# Net spin moment per atom and mean nearest-neighbour distance of crystals of three elements

For 10 crystals of three elements, the net spin moment per atom and mean nearest-neighbour distance were calculated at the PBE level in VASP. The results are tabulated below.

| crystal | net moment per atom (μB) | mean nearest-neighbour distance (Å) |
|---|---|---|
| EuPbS2 (R-3m) | 1.7 | 2.96 |
| DyPdBi (half-Heusler) | 1.6 | 2.93 |
| GdHf2Ge2 (I4/mmm) | 1.4 | 2.77 |
| Mn3Zn2Ga (P4/mmm) | 1.4 | 2.64 |
| Nb4CoSi (P4/mcc) | 0.0 | 2.57 |
| MnTlF3 (cubic perovskite) | 1.0 | 2.33 |
| Zr2V3N5 (R-3m) | 0.0 | 2.14 |
| Mn3IrN (P-4m2) | 0.0 | 2.08 |
| Ti3InO6 (R3) | 0.3 | 2.02 |
| LiCoF4 (I4_1/amd) | 0.7 | 1.84 |

As a rule, where the mean nearest-neighbour distance was larger, the net spin moment per atom was larger too. Nb4CoSi and LiCoF4 went against this trend. Nb4CoSi had the larger mean nearest-neighbour distance of the two (2.57 Å against 1.84 Å), yet its net spin moment per atom was smaller: 0.0 μB against 0.7 μB.